Below you'll find formation energy and mean nearest-neighbour distance for 11 crystals that contain niobium. These are calculated values (PBE, run in VASP).

| crystal | formation energy (eV/atom) | mean nearest-neighbour distance (Å) |
|---|---|---|
| CaNbAsO6 (P312) | -2.27 | 1.9473 |
| TaNb3O8 (C2/m) | -2.57 | 2.0280 |
| Zr2HfNbO8 (I-42m) | -3.16 | 2.0418 |
| BaCaTiNbO6 (P4mm) | -2.97 | 2.1385 |
| Zr2TiNbSi8 (Pmm2) | -0.57 | 2.5518 |
| ZrNbFe4 (F-43m) | -0.20 | 2.5804 |
| HfNbW2Si4 (Pmm2) | -0.21 | 2.5920 |
| NbWSi4 (Amm2) | -0.17 | 2.6275 |
| Nb6ZnSn (Pm-3) | -0.05 | 2.6714 |
| NbIrRu2 (Heusler) | 0.14 | 2.7035 |
| Ta3Nb3HgSn (R3) | 0.06 | 2.7212 |

At the top end for formation energy is NbIrRu2 with 0.14 eV/atom. At the bottom is Zr2HfNbO8 with -3.16 eV/atom. There is a general tendency for the formation energy to be higher where the mean nearest-neighbour distance is larger, with some exceptions. One exception is Zr2HfNbO8 compared with CaNbAsO6: the mean nearest-neighbour distance of Zr2HfNbO8 is larger (2.0418 Å against 1.9473 Å), but its formation energy is lower, at -3.16 eV/atom against -2.27 eV/atom. Averaged over the 4 crystals that contain oxygen, the formation energy is -2.74 eV/atom, compared with -0.14 eV/atom for the others.